### Calculated density and mean nearest-neighbour distance of crystals of two elements

Calculations with LDA in VASP provided the density and mean nearest-neighbour distance of 10 crystals of two elements, which are listed in the table below. Unlike the other columns, the mean atomic mass is obtained from the formula rather than from the calculations.

| crystal | structure | density (g/cm³) | mean nearest-neighbour distance (Å) | mean atomic mass (u) |
|---|---|---|---|---|
| Cu3N | ReO3 type | 6.550 | 1.86 | 51 |
| MoN | WC type | 9.333 | 2.16 | 55 |
| MnAl4 | Im-3m | 3.198 | 2.39 | 33 |
| MoP | WC type | 7.528 | 2.43 | 63 |
| Fe2Pd3 | R-3m | 10.898 | 2.53 | 86 |
| AsSe | P-3m1 | 5.973 | 2.63 | 77 |
| AuIr | CsCl type | 21.082 | 2.71 | 195 |
| YS | rock salt | 5.043 | 2.71 | 60 |
| V3Sb7 | Im-3m | 8.028 | 2.75 | 101 |
| BaPb3 | R-3m | 10.061 | 3.33 | 190 |

Of all entries, BaPb3 shows the largest mean nearest-neighbour distance and Cu3N the smallest, with values of 3.33 Å and 1.86 Å. In general, a higher mean atomic mass goes with a larger mean nearest-neighbour distance, although the trend is not strict. The comparison of Fe2Pd3 with YS departs from the trend: the mean atomic mass is 86 u for Fe2Pd3 and 60 u for YS, but the mean nearest-neighbour distance is 2.53 Å and 2.71 Å, so Fe2Pd3 has the smaller value.